For each of 17 crystals that contain molybdenum, the density of states near the Fermi level and formation energy given in the table were obtained from PBE calculations carried out with GPAW 26.7.0.

\begin{tabular}{lrrr}
\hline
crystal & structure & DOS within 0.2 eV of the Fermi level (states/eV per atom) & formation energy (eV/atom) \\
\hline
HfMoP2 & Imm2 & 0.199 & -0.939 \\
VMoN2 & P6\_3/mmc & 0.302 & -0.774 \\
MoB2 & R-3m & 0.321 & -0.449 \\
Hf3MoC4 & Pm-3m & 0.360 & -0.684 \\
Ta2MoC3 & I4/mmm & 0.380 & -0.410 \\
ZrMoCN & R3m & 0.391 & -0.748 \\
Ta2Nb2MoC5 & Imm2 & 0.432 & -0.497 \\
Hf3Mo2N5 & Immm & 0.437 & -1.089 \\
MoSi2C3 & Imm2 & 0.453 & 0.239 \\
W7Mo & C2/m & 0.481 & -0.002 \\
MoGeCS & P-6m2 & 0.544 & 0.322 \\
Mo3B2 & P4/mbm & 0.550 & -0.391 \\
MoGe & P6/mmm & 0.614 & 0.037 \\
VMoC2 & Pmma & 0.629 & -0.099 \\
IrMo & Pmma & 0.709 & -0.332 \\
NiMo & P2/m & 0.898 & 0.054 \\
MoN & zinc blende & 1.091 & -0.073 \\
\hline
\end{tabular}

The data suggest a general tendency: where the formation energy is higher, the density of states near the Fermi level is usually higher too. MoSi2C3 and IrMo go against this tendency. MoSi2C3 has the higher formation energy of the two (0.239 eV/atom against -0.332 eV/atom). Yet its density of states near the Fermi level is lower: 0.453 states/eV per atom against 0.709 states/eV per atom.

Another departure is seen for MoB2 relative to Hf3Mo2N5, where a higher formation energy of -0.449 eV/atom, against -1.089 eV/atom, is accompanied by a density of states near the Fermi level that is lower (0.321 states/eV per atom as opposed to 0.437 states/eV per atom for Hf3Mo2N5). MoN shows the highest density of states near the Fermi level in the set, 1.091 states/eV per atom, while the lowest density of states near the Fermi level, 0.199 states/eV per atom, is found for HfMoP2. Crystals that contain hafnium, 3 in number, show a mean density of states near the Fermi level of 0.332 states/eV per atom, while the others show 0.557 states/eV per atom.

Calculations of this kind do not establish whether all of these crystals can be made, and some of them exist only on paper.